**Calculated formation energy, band gap, density and volume per atom of crystals of space group R3 that contain oxygen**

For 11 crystals of space group R3 that contain oxygen, the formation energy, band gap, density and volume per atom were calculated with PBEsol in the unnamed code, and the results are collected in the table.

| crystal | formation energy (eV/atom) | band gap (eV) | density (g/cm³) | volume per atom (Å³) |
|---|---|---|---|---|
| Mg2CdHg3O6 | -1.1381 | 0.00 | 7.88 | 15.09 |
| Ti3CuAgP6TeO24 | -2.2078 | 0.84 | 3.59 | 13.02 |
| Lu3Ga4InO12 | -2.3788 | 2.55 | 7.83 | 11.78 |
| MnAlBi2O6 | -1.7707 | 0.00 | 8.55 | 11.58 |
| LiTi2BiO6 | -2.5096 | 2.70 | 5.99 | 11.29 |
| ZrTiZn2O6 | -2.5112 | 3.12 | 5.60 | 10.85 |
| AlInO3 | -2.2344 | 2.40 | 5.81 | 10.85 |
| GdGa3O6 | -2.2712 | 2.67 | 7.16 | 10.73 |
| Y2AlGaO6 | -3.0718 | 4.96 | 5.81 | 10.59 |
| AlFe2BiO6 | -1.6028 | 0.00 | 7.01 | 10.51 |
| Ti3AlO6 | -2.9557 | 0.00 | 4.51 | 9.81 |

The highest formation energy in the table belongs to Mg2CdHg3O6 (-1.1381 eV/atom), the lowest to Y2AlGaO6 (-3.0718 eV/atom). The formation energy and the band gap broadly move in opposite directions: where the formation energy is higher, the band gap is mostly smaller. GdGa3O6 and Ti3AlO6 go against this tendency. The formation energy of GdGa3O6 is higher (-2.2712 eV/atom against -2.9557 eV/atom), while its band gap is larger: 2.67 eV against 0.00 eV. With PBEsol, calculated band gaps tend to come out smaller than the measured values.